Using GPAW and PBE, we calculated the band gap and mean nearest-neighbour distance of 10 films with (10-11) faces, and the table that follows lists them for each crystal.

\begin{tabular}{lrrrr}
\hline
crystal & crystal structure & film & band gap (eV) & mean nearest-neighbour distance (Å) \\
\hline
Te(10-11) & P3\_121 & 18.9 Å & 0.0 & 2.8575 \\
Cu(10-11) & hcp & 7.9 Å & 0.0 & 2.5368 \\
Bi(10-11) & R-3m & 18.9 Å & 0.0 & 3.1007 \\
Sc2O3(10-11) & R-3c & 4.4 Å & 3.0 & 1.9992 \\
BaCd2As2(10-11) & P-3m1 & 10.6 Å & 0.5 & 2.8336 \\
SrAg4As2(10-11) & R-3m & 11.8 Å & 0.0 & 2.7144 \\
TiO2(10-11) & P3\_121 & 7.8 Å & 3.4 & 1.8207 \\
In(10-11) & R-3m & 14.4 Å & 0.0 & 3.2504 \\
BaCd2Sb2(10-11) & P-3m1 & 11.2 Å & 0.5 & 2.9847 \\
MgSiO3(10-11) & R-3 & 7.9 Å & 3.1 & 1.7881 \\
\hline
\end{tabular}

Of all the crystals here, In(10-11) has the largest mean nearest-neighbour distance (3.2504 Å), while MgSiO3(10-11) has the smallest (1.7881 Å). Crystals with a larger band gap tend to have a smaller mean nearest-neighbour distance. You can see an exception in BaCd2Sb2(10-11) and Cu(10-11): BaCd2Sb2(10-11) has the larger band gap of the two, 0.5 eV compared with 0.0 eV, and still its mean nearest-neighbour distance (2.9847 Å) is larger than that of Cu(10-11) (2.5368 Å).